Calculations with SevenNet-l3i5 in SevenNet gave mean nearest-neighbour distance, density and formation energy for 9 crystals that contain lanthanum. The table collects the results. No calculation enters the mean atomic mass. It is fixed by the composition.

```
crystal,mean nearest-neighbour distance (Å),mean atomic mass (u),density (g/cm³),formation energy (eV/atom)
LaNiPt4 (Cmmm),2.7107,163.0,14.9,-0.7138
LaRu3SiGe (P6_3/mmc),2.6203,90.5,8.6,-0.5904
La2In8Ir (P4/mmm),3.0831,126.2,8.2,-0.4664
LaAl2BiO6 (Fm-3m),2.0589,49.8,7.5,-2.6612
CsLaSn2O6 (I-42m),2.2376,60.5,6.9,-1.9434
LaTeO (Cmce),2.5938,94.2,6.6,-2.4632
KLaSn2O6 (P4/mmm),2.2082,51.1,6.1,-2.1201
LaNbO4 (I4_1/a),1.9984,49.3,5.6,-3.1013
LaTiO3 (P3m1),2.0925,47.0,5.6,-2.9200
```

Averaged over the 6 crystals that contain oxygen, the density is 6.4 g/cm³. Averaged over the others, it is 10.6 g/cm³. The density and the formation energy tend to rise together in this table. The tendency fails for LaNiPt4 and La2In8Ir. The density is 14.9 g/cm³ for LaNiPt4 and 8.2 g/cm³ for La2In8Ir. The formation energy is −0.7138 eV/atom for LaNiPt4 and −0.4664 eV/atom for La2In8Ir, so that of LaNiPt4 is lower. LaAl2BiO6 and KLaSn2O6 form another exception. LaAl2BiO6 has the higher density of the two, at 7.5 g/cm³ against 6.1 g/cm³. Its formation energy, however, is lower than that of KLaSn2O6, at −2.6612 eV/atom against −2.1201 eV/atom.